Computed volume per atom, band gap and formation energy for crystals that contain zinc

Using GPAW at the PBE+D3(BJ) level, we calculated the volume per atom, band gap and formation energy of 14 crystals that contain zinc. The table summarizes the results. The column of mean atomic mass is derived from the formula alone.

```
crystal,mean atomic mass (u),volume per atom (Å³),band gap (eV),formation energy (eV/atom)
ZnCdAsCl (R3m),72,26.90,0.00,-0.2759
MgZn2CdO4 (Amm2),41,13.61,0.76,-1.5882
ZnSnAs2 (R3m),83,25.11,0.00,-0.1047
Zn2Ga2S5 (P-3m1),48,17.40,0.00,-0.6636
ZnIn2Ag2S5 (P3m1),67,24.27,0.00,-0.3471
MnZnPCl (R3m),47,22.19,0.00,-0.3253
Zn3In2Te6 (P3m1),108,30.54,0.00,-0.2698
ZnCdAsBr (R3m),83,28.49,0.00,-0.2696
ZnSiN2 (P-6m2),30,11.52,0.00,0.3931
Zn4P2IBr (P3m1),66,24.28,0.15,-0.3752
ZnWO4 (C2/c),52,12.40,3.29,-1.8885
KZn2Al2 (I4/mmm),45,21.37,0.00,0.1514
ZnCdAsI (R3m),95,30.48,0.00,-0.2489
Zn2AsBr (R3m),71,24.93,0.00,-0.3518
```

Zn3In2Te6 has the largest volume per atom in the table at 30.54 Å³, while ZnSiN2 has the smallest at 11.52 Å³. In most cases, the volume per atom is larger where the mean atomic mass is higher. The trend does not hold for ZnWO4 and KZn2Al2. Although the mean atomic mass of ZnWO4 is higher (52 u versus 45 u), its volume per atom, 12.40 Å³, is smaller than that of KZn2Al2, 21.37 Å³. For the 5 crystals that contain arsenic, the volume per atom averages 27.18 Å³, compared with 19.73 Å³ for the rest. Along the series ZnCdAsCl 26.90 Å³, ZnCdAsBr 28.49 Å³, ZnCdAsI 30.48 Å³, where one element moves down its group, the volume per atom rises at each step.